The following table gives calculated values of densities of states near the Fermi level for 14 crystals of the CsCl type. The calculations were carried out in FLEUR MaX-R8.1 at the LDA level. The geometries entering the calculations had been obtained earlier by relaxation with PBEsol. The mean atomic mass in the table is not a result of the calculations but follows directly from the chemical formula.

| crystal | mean atomic mass (u) | DOS within 0.2 eV of the Fermi level (states/eV per atom) |
|---|---|---|
| LiMn | 30.9 | 1.0 |
| AlNi | 42.8 | 0.4 |
| SrMg | 56.0 | 0.9 |
| ZnCu | 64.5 | 0.2 |
| CaCd | 76.2 | 0.6 |
| ScCd | 78.7 | 1.1 |
| ZnAg | 86.6 | 0.2 |
| MgAu | 110.6 | 0.3 |
| TaCo | 119.9 | 1.5 |
| CaHg | 120.3 | 0.6 |
| ZnAu | 131.2 | 0.2 |
| CePt | 167.6 | 3.2 |
| TaW | 182.4 | 0.7 |
| PtBi | 202.0 | 0.4 |

Averaged over the 3 crystals that contain zinc, the density of states near the Fermi level comes to 0.2 states/eV per atom, compared with 1.0 states/eV per atom for the others. No evident connection between the density of states near the Fermi level and the mean atomic mass can be read from the table.